Table of electron affinity, minimum direct gap and surface energy for films with (11-20) faces that contain tellurium

Calculated values of electron affinity, minimum direct gap and surface energy are tabulated for 13 films with (11-20) faces that contain tellurium. The method is PBEsol and the program GPAW 26.7.0.

```json
[
  {"crystal": "CdPbTeSe(11-20)", "crystal structure": "R3m", "film": "4.3 Å", "electron affinity (eV)": 3.6, "minimum direct gap (eV)": 1.9, "surface energy (J/m²)": 0.21},
  {"crystal": "AuGe2SbTe5(11-20)", "crystal structure": "P3m1", "film": "4.2 Å", "electron affinity (eV)": 3.9, "minimum direct gap (eV)": 0.5, "surface energy (J/m²)": 0.24},
  {"crystal": "ZnCdTe2(11-20)", "crystal structure": "R3m", "film": "6.6 Å", "electron affinity (eV)": 3.7, "minimum direct gap (eV)": 1.6, "surface energy (J/m²)": 0.30},
  {"crystal": "Mg3HgTe3S(11-20)", "crystal structure": "P3m1", "film": "4.5 Å", "electron affinity (eV)": 3.3, "minimum direct gap (eV)": 2.4, "surface energy (J/m²)": 0.26},
  {"crystal": "Al2TeC(11-20)", "crystal structure": "R3m", "film": "12.7 Å", "electron affinity (eV)": 4.1, "minimum direct gap (eV)": 0.5, "surface energy (J/m²)": 0.43},
  {"crystal": "HgCdTe2(11-20)", "crystal structure": "R3m", "film": "6.9 Å", "electron affinity (eV)": 4.0, "minimum direct gap (eV)": 1.1, "surface energy (J/m²)": 0.25},
  {"crystal": "ZnSnTe3(11-20)", "crystal structure": "R3m", "film": "4.2 Å", "electron affinity (eV)": 4.1, "minimum direct gap (eV)": 1.0, "surface energy (J/m²)": 0.14},
  {"crystal": "Mg3Te2S(11-20)", "crystal structure": "P-3m1", "film": "10.0 Å", "electron affinity (eV)": 4.2, "minimum direct gap (eV)": 0.5, "surface energy (J/m²)": 0.60},
  {"crystal": "Zn2TeS(11-20)", "crystal structure": "P3m1", "film": "4.0 Å", "electron affinity (eV)": 3.0, "minimum direct gap (eV)": 2.9, "surface energy (J/m²)": 0.23},
  {"crystal": "Zn2CdTe2Se(11-20)", "crystal structure": "P3m1", "film": "6.4 Å", "electron affinity (eV)": 3.7, "minimum direct gap (eV)": 1.7, "surface energy (J/m²)": 0.28},
  {"crystal": "ZnCd2Te3(11-20)", "crystal structure": "P3m1", "film": "9.0 Å", "electron affinity (eV)": 3.7, "minimum direct gap (eV)": 1.5, "surface energy (J/m²)": 0.26},
  {"crystal": "SnPbTe2(11-20)", "crystal structure": "R-3m", "film": "9.0 Å", "electron affinity (eV)": 4.0, "minimum direct gap (eV)": 0.7, "surface energy (J/m²)": 0.32},
  {"crystal": "GeSn2Te2Se(11-20)", "crystal structure": "P3m1", "film": "6.4 Å", "electron affinity (eV)": 4.2, "minimum direct gap (eV)": 0.5, "surface energy (J/m²)": 0.43}
]
```

Averaged over the 3 crystals that contain sulfur, the minimum direct gap is 1.9 eV, against 1.1 eV for the rest. The minimum direct gap tends to fall as the electron affinity rises. ZnSnTe3(11-20) and AuGe2SbTe5(11-20) go against this: ZnSnTe3(11-20) has the larger electron affinity (4.1 eV against 3.9 eV), yet its minimum direct gap is larger (1.0 eV against 0.5 eV).